### Calculated shear modulus, minimum optical phonon frequency and mean nearest-neighbour distance for crystals of space group Imm2

For 12 crystals of space group Imm2, the shear modulus, minimum optical phonon frequency and mean nearest-neighbour distance were calculated with PET-OMAD-S using UPET 0.3.1, and the table gives the results.

```
crystal     shear modulus (GPa)  min. optical phonon at Γ (cm⁻¹)  mean nearest-neighbour distance (Å)
GaIn4Sb5                   20.5                               34                               2.7524
Al2InSb3                   24.3                               47                               2.6869
In7Sb3As3P                 21.7                               29                               2.6734
W4Si3Ge5                  149.1                              131                               2.6298
AlIn2Sb2P                  21.8                               38                               2.6221
In3AsP2                    29.4                               58                               2.5590
Al3SbAsP                   32.8                               70                               2.4640
Ga3SbAsP                   35.1                               62                               2.4532
Al3AsP2                    40.0                              102                               2.3808
Ga3AsP2                    42.4                               80                               2.3671
Sc3GaInN5                 109.4                               53                               2.1829
ZrTiNbN3                  133.3                              132                               2.1525
```

- Where the shear modulus is higher, the minimum optical phonon frequency is usually higher too.
- Sc3GaInN5 and Al3SbAsP run against this tendency: Sc3GaInN5 has the higher shear modulus (109.4 GPa against 32.8 GPa), yet its minimum optical phonon frequency is lower, 53 cm⁻¹ against 70 cm⁻¹.
- Down the group, the minimum optical phonon frequency falls without a break: Al3AsP2 102 cm⁻¹, Ga3AsP2 80 cm⁻¹, In3AsP2 58 cm⁻¹.
- The highest minimum optical phonon frequency in the table belongs to ZrTiNbN3, at 132 cm⁻¹, and the lowest to In7Sb3As3P, at 29 cm⁻¹.
- For the rest of the table the mean minimum optical phonon frequency is 96 cm⁻¹, compared with 43 cm⁻¹ for the 6 crystals that contain indium.